## Computed minimum direct gap, electron affinity and ionisation energy for films that contain antimony

The table brings together 13 films that contain antimony and their minimum direct gap, electron affinity and ionisation energy, every figure the result of a calculation with HSE06+D3(BJ), run in VASP. The structures used here come from an earlier relaxation with PBEsol, a different method from the one used for the values.

| crystal | crystal structure | film | minimum direct gap (eV) | electron affinity (eV) | ionisation energy (eV) |
|---|---|---|---|---|---|
| In3Sb2P(010) | Imm2 | 6.7 Å | 1.353 | 4.28 | 5.17 |
| GaInSb2(11-20) | R3m | 8.9 Å | 1.534 | 3.66 | 4.91 |
| Al2Ga3Sb5(100) | Imm2 | 8.7 Å | 1.209 | 3.85 | 5.06 |
| AlGaSbP(11-20) | P3m1 | 6.1 Å | 1.427 | 4.41 | 5.45 |
| BiSbTe2S(010) | Cm | 8.4 Å | 1.088 | 4.00 | 4.98 |
| AlGa2InSb4(11-20) | P3m1 | 11.0 Å | 1.670 | 3.71 | 5.11 |
| AlB2Sb2As(11-20) | P3m1 | 3.8 Å | 1.937 | 3.78 | 5.59 |
| GaInSbP(11-20) | R3m | 4.2 Å | 2.307 | 3.39 | 5.49 |
| Al2In3SbAs4(010) | Cm | 8.5 Å | 1.876 | 3.76 | 5.45 |
| AlSb(110) | zinc blende | 4.4 Å | 2.240 | 3.57 | 5.59 |
| Al5Sb2P3(100) | I-4m2 | 4.1 Å | 1.925 | 3.49 | 5.41 |
| In2B2SbP3(11-20) | – | 7 Å, Sb at the surface | 1.093 | 4.05 | 5.03 |
| InSb(10-10) | wurtzite | 4.0 Å | 2.046 | 3.40 | 5.21 |

- GaInSbP(11-20) has the largest minimum direct gap in the table, 2.307 eV, and BiSbTe2S(010) the smallest minimum direct gap, 1.088 eV.
- Where the minimum direct gap is larger, the electron affinity is usually smaller.
- The comparison of AlGaSbP(11-20) with BiSbTe2S(010) goes against the trend. With 1.427 eV to 1.088 eV, AlGaSbP(11-20) has the larger minimum direct gap, but with 4.41 eV to 4.00 eV, its electron affinity is the larger of the two.